Notes on crystals that contain tellurium: density, Poisson's ratio and longitudinal speed of sound

We consider 15 crystals that contain tellurium. Their density, Poisson's ratio and longitudinal speed of sound were computed in LAMMPS 22 Jul 2025 at the Stillinger-Weber level and are listed below.

```
crystal              density (g/cm³)  Poisson's ratio  longitudinal speed of sound (km/s)
Zn7HgTe2S6 (P3m1)                5.0            0.346                                 5.4
CdHgTeS (P3m1)                   6.8            0.322                                 3.4
ZnHg2Te3 (Imm2)                  7.4            0.343                                 3.0
Zn6CdTe5Se2 (R3m)                5.6            0.320                                 4.0
Cd6HgTe6Se (Cm)                  6.2            0.301                                 3.4
Zn4TeSe3 (P-43m)                 5.3            0.302                                 4.7
Cd4TeSe2S (Pm)                   5.6            0.263                                 4.0
Cd4Te3Se (Amm2)                  5.9            0.290                                 3.6
Zn5Te2S3 (R3m)                   4.8            0.338                                 5.6
Cd2HgTe3 (P3m1)                  6.6            0.315                                 3.2
HgCdTe2 (P3m1)                   7.0            0.322                                 3.1
Cd3Hg2Te4S (Cm)                  6.7            0.320                                 3.3
Hg4Te2SeS (P3m1)                 8.1            0.350                                 2.9
ZnCd3HgTe4Se (C222)              6.3            0.308                                 3.4
Zn2CdHg3Te6 (P3m1)               7.0            0.337                                 3.1
```

The longitudinal speed of sound reaches its maximum for Zn5Te2S3 and its minimum for Hg4Te2SeS. The two values are 5.6 km/s and 2.9 km/s. On the whole, the longitudinal speed of sound is lower where the density is higher. This is a tendency, not a law. Compare CdHgTeS and Cd2HgTe3. The density of CdHgTeS is higher, at 6.8 g/cm³ against 6.6 g/cm³. Yet its longitudinal speed of sound is higher: 3.4 km/s against 3.2 km/s. On average, the longitudinal speed of sound is 3.4 km/s for the 10 crystals that contain mercury, and 4.4 km/s for the rest.

These calculations cannot tell us whether every crystal listed can be made. Some are known only on paper.